Effective electron mass, band gap and volume per atom of crystals that contain lead

The table lists the effective electron mass, band gap and volume per atom of 13 crystals that contain lead, calculated with r2SCAN+rVV10 in VASP. Unlike the other columns, the mean atomic mass was derived from the formula.

```
crystal    structure  electron mass (mₑ)  mean atomic mass (u)  band gap (eV)  volume per atom (Å³)
Sc2PbB2O7        R32                0.97                  35.9           4.53                 16.59
SrZr2PbO6     P4/mmm                0.82                  57.3           3.56                 14.25
PbI2            R-3m                0.36                 153.7           2.61                 42.61
Sr3PbO4         I4mm                0.70                  66.8           2.59                 16.99
Pb3O4         P2_1/c                0.97                  97.9           2.38                 18.33
SnPbI4          R-3m                0.36                 138.9           2.22                 41.63
SrPb3O4         I4mm                0.43                  96.7           2.16                 19.14
Sn3PbO4           Cm                0.32                  78.4           1.62                 17.81
TaPb2BiO6       Pmm2                0.54                  90.0           1.56                 16.54
MgPbS2           R3m                0.55                  73.9           1.44                 27.75
ZnPb2H6       P2_1/c                0.31                  54.0           1.11                 14.47
PbHCl2        P2_1/c                0.71                  69.8           1.02                 25.60
SnPbTe2         Amm2                0.19                 145.3           0.36                 32.81
```

For most pairs of crystals in the table, the one with the larger volume per atom also has the higher mean atomic mass. MgPbS2 and Pb3O4 do not follow this trend. MgPbS2 has the larger volume per atom (27.75 Å³ against 18.33 Å³), but its mean atomic mass is lower (73.9 u against 97.9 u). A further exception is PbHCl2: its volume per atom of 25.60 Å³ is larger than that of TaPb2BiO6 (16.54 Å³), yet its mean atomic mass of 69.8 u is lower than that of TaPb2BiO6 (90.0 u). Averaged over the 7 crystals that contain oxygen, the volume per atom is 17.09 Å³, while the other crystals give a mean of 30.81 Å³.